This page collects change in volume per atom and distance to the site's neighbours for 13 bismuth-doped crystals. All values come from PBE calculations in VASP 6.6.1.

\begin{tabular}{lrrrr}
\hline
crystal & crystal structure & defect & change in volume (\%) & mean distance to neighbours (Å) \\
\hline
Ca3TeC & Pm-3m & Bi-doped, cell of 35 atoms & -0.3 & 3.5195 \\
CdSnP2 & R3m & Bi-doped, cell of 28 atoms & 1.2 & 2.7922 \\
PdPtS2 & Pmm2 & Bi-doped, cell of 24 atoms & 4.5 & 2.7265 \\
SrGaSnH & P3m1 & Bi-doped, cell of 36 atoms & 1.3 & 2.8189 \\
KNiF3 & cubic perovskite & Bi-doped, cell of 30 atoms & 9.2 & 2.2731 \\
BaCrO2 & P4/mmm & Bi-doped, cell of 32 atoms & 4.1 & 2.2643 \\
MoP & WC type & Bi-doped, cell of 36 atoms & 2.8 & 2.6568 \\
Si2GeSnO8 & Pmmm & Bi-doped, cell of 48 atoms & 2.3 & 2.1241 \\
HfSnO4 & Cmmm & Bi-doped, cell of 24 atoms & 2.9 & 2.2307 \\
Sn3Te2S & P-3m1 & Bi-doped, cell of 24 atoms & 1.0 & 3.1977 \\
NiSi2 & fluorite & Bi-doped, cell of 24 atoms & 6.0 & 2.5470 \\
Cd3Hg2Te5 & R3m & Bi-doped, cell of 30 atoms & 2.4 & 3.0745 \\
Sb4Te3Se3 & P-1 & Bi-doped, cell of 30 atoms & 0.3 & 3.0406 \\
\hline
\end{tabular}

Bi-doped KNiF3 shows the largest change in volume per atom in the table, at 9.2 %, while Bi-doped Ca3TeC has the smallest, at -0.3 %. The table shows a tendency for change in volume per atom to fall where distance to the site's neighbours rises. One departure is seen for Bi-doped PdPtS2, whose distance to the site's neighbours of 2.7265 Å is larger than the 2.1241 Å of Bi-doped Si2GeSnO8, while its change in volume per atom of 4.5 % is larger than the 2.3 % of Bi-doped Si2GeSnO8. A mean change in volume per atom of 0.8 % holds for the 4 crystals that contain tellurium, against 3.8 % for the remaining ones.